## Crystals of space group P2/m compared by shear modulus and mean nearest-neighbour distance

Below are the shear modulus and mean nearest-neighbour distance of 15 crystals of space group P2/m. They come from PET-OMat-S calculations in UPET 0.3.1.

```
crystal       shear modulus (GPa)  mean nearest-neighbour distance (Å)
CrMo3N4                    204.11                               2.1169
HfWMo2N4                   191.90                               2.1989
MnFeB8                     186.11                               1.7750
ScAl2InN4                  131.60                               2.1223
TiTa2VB4                   126.67                               2.2229
Nb6CN5                     102.68                               2.1952
FeNiP4                      99.22                               2.2322
HfNb2N3                     96.42                               2.2116
Al5Cu2Ru3                   90.35                               2.5662
LiPdPt3                     69.70                               2.7111
CoNiMo2Si8                  69.34                               2.3350
CoNiW2Si8                   67.75                               2.3332
TiTa2VGe4                   40.83                               2.5636
Ge3SeS2                     33.75                               2.7433
Cd2Au3Pd2Si3                19.77                               2.5929
```

The mean nearest-neighbour distance ranges from 1.7750 Å for MnFeB8 to 2.7433 Å for Ge3SeS2. Mean nearest-neighbour distance and shear modulus mostly run in opposite directions. A larger mean nearest-neighbour distance usually comes with a lower shear modulus.

Compare Al5Cu2Ru3 with CoNiW2Si8. The mean nearest-neighbour distance of Al5Cu2Ru3 is larger, at 2.5662 Å against 2.3332 Å. But its shear modulus is higher, at 90.35 GPa against 67.75 GPa. HfWMo2N4 and Nb6CN5 have nearly the same mean nearest-neighbour distance, 2.1989 Å and 2.1952 Å. Their shear moduli differ clearly: 191.90 GPa and 102.68 GPa.